## Table of change in volume per atom and distance to the site's neighbours for point defects in crystals that contain aluminium

The data cover 10 point defects in crystals that contain aluminium. For each one the table gives the change in volume per atom and distance to the site's neighbours. We calculated them with PET-OMat-S, using UPET 0.3.1.

```
crystal,crystal structure,defect,change in volume (%),mean distance to neighbours (Å)
Al2GaInSb4,Cm,25% Te,3.96,2.8704
GaAlSb2,I-42d,"Hg-doped, cell of 40 atoms",0.69,2.7990
TiAlCoNi,P4mm,25% W,-1.61,2.7564
AlGaIn3P5,Imm2,10% Se,1.93,2.6487
AlBSb2,P3m1,"Te-doped, cell of 36 atoms",0.98,2.6078
Al3Sb2P,Imm2,"Zn-doped, cell of 30 atoms",0.01,2.5667
Al5GaAs6,Pmm2,"Ge-doped, cell of 48 atoms",0.23,2.4398
Hf3Al2WC2,P3m1,"B-doped, cell of 32 atoms",0.60,2.2466
LaAlO3,R-3c,25% P,9.94,2.1425
ScAl2Ga3N6,P3m1,16.7% Sn,2.30,2.1013
```

The change in volume per atom is largest for LaAlO3 with 25% P and smallest for TiAlCoNi with 25% W. The values are 9.94 % and -1.61 %. The distance to the site's neighbours does not follow the change in volume per atom in any clear way in these data.